**Computed work function and density of states near the Fermi level of films with (001) faces that contain silicon**

Calculations with VASP at the PBEsol level supply the work function and density of states near the Fermi level of the 12 films with (001) faces that contain silicon assembled in the table.

```
crystal,crystal structure,film,work function (eV),DOS within 0.2 eV of the Fermi level (states/eV per atom)
Si3GeC6(001),–,"8 Å, Ge at the surface",4.784,0.34
WSiGe(001),Cmcm,11.5 Å,4.433,0.63
CoNi2Si3(001),–,"8 Å, Co at the surface",4.579,0.44
Zr3Hf4NbSi8(001),–,"12 Å, Nb at the surface",3.592,0.51
TiW2Si2Ge(001),–,"12 Å, Ti at the surface",3.403,0.72
PdSi(001),–,"12 Å, Si at the surface",4.618,0.40
Zr3Hf4TiSi8(001),–,"12 Å, Ti at the surface",3.495,0.61
CoNi2Si6(001),Immm,11.4 Å,4.910,0.21
BaSi(001),–,"10 Å, Ba at the surface",2.564,0.76
Zr2PtSi(001),–,"8 Å, Si at the surface",3.969,0.88
TaW2Si2Ge(001),–,"12 Å, Ta at the surface",3.695,0.46
ScSi(001),Cmcm,9.1 Å,3.826,0.52
```

Of the crystals in the table, CoNi2Si6(001) has the largest work function, at 4.910 eV, while BaSi(001) has the smallest, at 2.564 eV. On the whole, the work function and the density of states near the Fermi level move in opposite directions: where the work function is larger, the density of states near the Fermi level is usually lower. One pair that goes against it is Zr2PtSi(001) and Zr3Hf4TiSi8(001). Although Zr2PtSi(001) has the larger work function, 3.969 eV compared with 3.495 eV, its density of states near the Fermi level of 0.88 states/eV per atom is higher than the 0.61 states/eV per atom of Zr3Hf4TiSi8(001).